The following 16 sheets that contain gallium were calculated with rev-vdW-DF2, using VASP. For each crystal the table shows the band gap and layer spacing.

```
crystal                           form  band gap (eV)  layer spacing (Å)
GaInS3                        2 layers            1.8             9.5953
Ga2Se5                        2 layers            1.2             6.1621
Ga2TeSe2                      3 layers            0.0             9.5895
Ga2InTeSe2                    2 layers            0.9             8.3518
Ga2GePbTe2                    2 layers            0.0            11.8773
GaGeBiTe4                     2 layers            0.0            13.4775
Ga2InSe3                      2 layers            1.0             8.1615
GaBi2SbTe6                    2 layers            0.2            10.2994
MnGa2S4                       2 layers            0.0            12.1712
Ga2SeS                        4 layers            1.0             7.9106
GaSe           turned 180°, Se over Ga            1.4             8.0392
GaCuO2                        2 layers            0.0            11.3643
GaIn3Se3S                     2 layers            1.0             8.2874
GaInS2       parallel, S over a hollow            1.3             8.0035
Ga2TeSe        turned 180°, Se over Te            0.8             8.9164
Ga3In3Se4S2                   2 layers            1.1             8.1861
```

Crystals with a larger layer spacing mostly have a smaller band gap, though this is a tendency and not a strict rule. Compare GaInS3 with Ga2InSe3. Although GaInS3 has the larger layer spacing (9.5953 Å versus 8.1615 Å), its band gap of 1.8 eV is larger than the 1.0 eV of Ga2InSe3.